The maximum atomic spin moment and mean nearest-neighbour distance of crystals with the spinel structure

For this report I calculated the maximum atomic spin moment and mean nearest-neighbour distance of 14 crystals with the spinel structure, using LDA in VASP, and the results are gathered in the table below.

| crystal | max. spin moment of an atom (μB) | mean nearest-neighbour distance (Å) |
|---|---|---|
| CdCu2O4 | 0.4 | 1.9922 |
| CdNi2O4 | 0.6 | 1.9554 |
| ZnNi2O4 | 0.7 | 1.9179 |
| Mg2VO4 | 0.9 | 1.8718 |
| Tm2CdS4 | 1.6 | 2.5449 |
| MgMn2O4 | 1.9 | 1.9204 |
| MgMn2S4 | 2.0 | 2.3103 |
| MgMn2Se4 | 2.1 | 2.4405 |
| CoRh2O4 | 2.2 | 1.9457 |
| Al2CoO4 | 2.4 | 1.9030 |
| Cr2CuSe4 | 2.7 | 2.3550 |
| ZnCr2Se4 | 2.9 | 2.4293 |
| GeFe2O4 | 3.5 | 1.8760 |
| Fe2SiO4 | 3.5 | 1.7705 |

- Of the crystals in the table, Tm2CdS4 has the largest mean nearest-neighbour distance (2.5449 Å) and Fe2SiO4 has the smallest mean nearest-neighbour distance (1.7705 Å).
- For these crystals, the maximum atomic spin moment and the mean nearest-neighbour distance seem to vary independently of each other.
- The series MgMn2O4 1.9204 Å, MgMn2S4 2.3103 Å, MgMn2Se4 2.4405 Å replaces one element by the next one down the same group, and the mean nearest-neighbour distance increases every time.